## Results for the maximum gap near the Fermi level and maximum atomic spin moment of point defects in crystals that contain hafnium

Using SIESTA and BLYP, we determined the maximum gap near the Fermi level and maximum atomic spin moment of 6 point defects in crystals that contain hafnium. The table summarizes these results. Prior to these calculations, the structures were relaxed with r2SCAN.

```
crystal,crystal structure,defect,max. gap near the Fermi level (eV),max. spin moment of an atom (μB)
SrHfFe2O6,R3,"Sr vacancy, cell of 39 atoms",0.4,3.7
HfCoBi,half-Heusler,"Fe-doped, cell of 24 atoms",0.7,1.0
HfSn3O8,C222,4.17% N,1.2,0.9
Hf3Si3N8,C2,"N vacancy (site 3 of 4), cell of 27 atoms",1.4,0.4
ZrHfGe2O8,I-4,12.5% Ga,3.9,0.1
BaSrHf2O6,Cmmm,"Sr interstitial, cell of 31 atoms",3.4,0.0
```

The extremes of the maximum gap near the Fermi level were 3.9 eV for ZrHfGe2O8 with 12.5% Ga and 0.4 eV for the Sr vacancy in SrHfFe2O6. Across the table, the maximum atomic spin moment mostly decreased where the maximum gap near the Fermi level increased. Against this tendency, the maximum gap near the Fermi level of ZrHfGe2O8 with 12.5% Ga (3.9 eV) exceeded that of the Sr interstitial in BaSrHf2O6 (3.4 eV), while the maximum atomic spin moment of ZrHfGe2O8 with 12.5% Ga, at 0.1 μB, was larger than that of the Sr interstitial in BaSrHf2O6, at 0.0 μB.